A table of calculated elastic constant C44, elastic constant C11 and shear modulus for crystals that contain arsenic

We calculated the elastic constant C44, elastic constant C11 and shear modulus of 15 crystals that contain arsenic with MACE-MPA-0, using MACE 0.3.16, and collected the results in the table below.

```
crystal	structure	C44 (GPa)	C11 (GPa)	shear modulus (GPa)
Na4ZnAsP	R3m	7.7	53.44	13.1
CaCdAsCl	P-6m2	10.0	64.87	12.9
In5SbAs4	R3m	16.1	79.04	18.7
Al5Sb4As	I-4	33.9	84.92	26.2
GaIn6As7	R3	18.8	89.23	21.7
TiMnAsP	P3m1	111.2	99.58	54.3
Al3GaIn3As7	R3m	21.4	103.49	25.2
Al4As2PN	R3m	30.9	105.07	27.1
Al5As2P2N	R3m	32.9	105.27	21.9
AlGa4As5	I-4	46.9	105.32	33.8
Ga5InAs4P2	R3	26.7	111.21	32.1
Y2Be3As4	P-6m2	25.4	117.79	33.0
Al4GaAs4P	R3m	32.1	139.93	36.4
PtGeAs	half-Heusler	25.5	165.69	28.6
VMoAs2	P-3m1	173.2	246.24	111.8
```

In general, a higher elastic constant C11 went together with a higher shear modulus, although not in every case. Against this tendency, the elastic constant C11 of PtGeAs (165.69 GPa) exceeded that of TiMnAsP (99.58 GPa), while the shear modulus of PtGeAs, at 28.6 GPa, was lower than that of TiMnAsP, at 54.3 GPa. Of the crystals listed, VMoAs2 had the highest elastic constant C11 (246.24 GPa) and Na4ZnAsP the lowest (53.44 GPa).